The table lists the formation energy and Fermi velocity of 8 crystals of two elements, all calculated with SG4 in VASP 6.6.1.

| crystal | formation energy (eV/atom) | mean Fermi velocity (×10⁵ m/s) |
|---|---|---|
| BaGe2 (CdI2 type) | -0.5841 | 4.539 |
| BaSi2 (CdI2 type) | -0.4538 | 5.864 |
| AlP (P6_3/mmc) | -0.2669 | 4.414 |
| GaP (rock salt) | -0.0821 | 8.347 |
| GaAs (rock salt) | -0.0588 | 9.643 |
| Nb2W (I4/mmm) | -0.0364 | 5.461 |
| AlSb (Cmcm) | 0.0062 | 8.979 |
| GaSb (rock salt) | 0.0083 | 11.986 |

As the Fermi velocity grows, the formation energy tends to grow with it, though not in every case. GaP and Nb2W go against this tendency. GaP has the higher Fermi velocity (8.347 ×10⁵ m/s against 5.461 ×10⁵ m/s), yet its formation energy, -0.0821 eV/atom, is lower than that of Nb2W, -0.0364 eV/atom. The Fermi velocity is highest for GaSb at 11.986 ×10⁵ m/s and lowest for AlP at 4.414 ×10⁵ m/s. Crystals that contain gallium (3 in the table) reach a mean Fermi velocity of 9.992 ×10⁵ m/s, compared with 5.851 ×10⁵ m/s for the rest.